## Single layers: electron affinity, band gap and ionisation energy

All values in the table were calculated with HSE06 using VASP. They cover the electron affinity, band gap and ionisation energy of 19 single layers. All calculations start from structures previously relaxed with PBE+D3(BJ).

```
crystal         electron affinity (eV)  band gap (eV)  ionisation energy (eV)
Bi3SbTe3Se3                        4.6          0.921                   5.551
Sb2Te2O                            3.6          1.389                   4.984
Al2Cu2Bi2S3Cl8                     4.6          2.332                   6.970
AuBr                               3.1          2.987                   6.084
SbBr3                              4.0          3.192                   7.239
BiSbI6                             3.8          2.917                   6.691
WMo2S6                             4.0          2.212                   6.239
GaTe                               3.5          2.212                   5.722
Bi3SbTe6                           4.2          1.354                   5.584
TaVO5                              6.3          3.422                   9.714
InAgCl4                            4.1          3.513                   7.626
MgI2                               2.4          4.597                   7.031
CdF2                               4.5          5.895                  10.373
Bi4Te5Se                           4.3          1.389                   5.722
WS3                                4.5          1.676                   6.186
ZrHf3Se8                           4.8          1.149                   5.995
Zr2PtSnS8                          5.2          1.752                   6.903
PtS2                               4.4          2.746                   7.101
NbSe2Br2                           3.9          2.007                   5.871
```

The largest band gap belongs to CdF2 and the smallest band gap to Bi3SbTe3Se3. A larger band gap mostly goes with a higher ionisation energy. AuBr has a larger band gap than Zr2PtSnS8, 2.987 eV against 1.752 eV, but a lower ionisation energy, 6.084 eV against 6.903 eV. This runs against the trend. GaTe versus WS3 is a further counterexample: the band gap is larger for GaTe (2.212 eV against 1.676 eV), whereas the ionisation energy is lower for GaTe (5.722 eV against 6.186 eV). Splitting the table into the 4 crystals that contain selenium and the rest gives mean band gaps of 1.367 eV and 2.813 eV.